The following 15 crystals that contain aluminium are listed with their volume per atom, formation energy and density, as calculated in UPET with PET-OMAD-S. Mean atomic mass is fixed by the formula and is not a calculated quantity.

| crystal | structure | mean atomic mass (u) | volume per atom (Å³) | formation energy (eV/atom) | density (g/cm³) |
|---|---|---|---|---|---|
| Al5GaN6 | C2/m | 24.1 | 8.5 | -1.182 | 4.709 |
| YAlInN3 | Cm | 45.5 | 14.2 | -0.937 | 5.325 |
| Ti4AlC3 | P6_3/mmc | 31.8 | 11.8 | -0.863 | 4.473 |
| Y3AlGaIn3N8 | Cm | 51.2 | 12.3 | -0.750 | 6.917 |
| AlGaTeS2 | Cc | 57.7 | 25.0 | -0.709 | 3.833 |
| Al2Pd | antifluorite | 53.5 | 17.0 | -0.600 | 5.214 |
| Al2BAsN2 | I-4m2 | 28.0 | 11.7 | -0.465 | 3.950 |
| AlGa2In2P5 | Cm | 55.1 | 22.1 | -0.343 | 4.132 |
| Al3Mo | I4/mmm | 44.2 | 14.9 | -0.255 | 4.933 |
| AlGa3Sb2As2 | Cmm2 | 78.7 | 25.6 | -0.205 | 5.096 |
| AlCuTe2 | R-3m | 86.4 | 21.7 | -0.143 | 6.625 |
| AlGa2In3Sb6 | Cm | 103.5 | 31.6 | -0.083 | 5.443 |
| AlIn4BP6 | P3m1 | 56.9 | 22.2 | -0.069 | 4.251 |
| Al6CuAg | P4/mmm | 41.7 | 15.4 | 0.000 | 4.490 |
| AlAgSi | P4/nmm | 54.3 | 16.8 | 0.148 | 5.374 |

The table shows a tendency toward a larger volume per atom in crystals with a higher mean atomic mass. Against the tendency: mean atomic mass 51.2 u for Y3AlGaIn3N8 and 41.7 u for Al6CuAg, volume per atom 12.3 Å³ and 15.4 Å³. The volume per atom of Y3AlGaIn3N8 is thus smaller despite its higher mean atomic mass.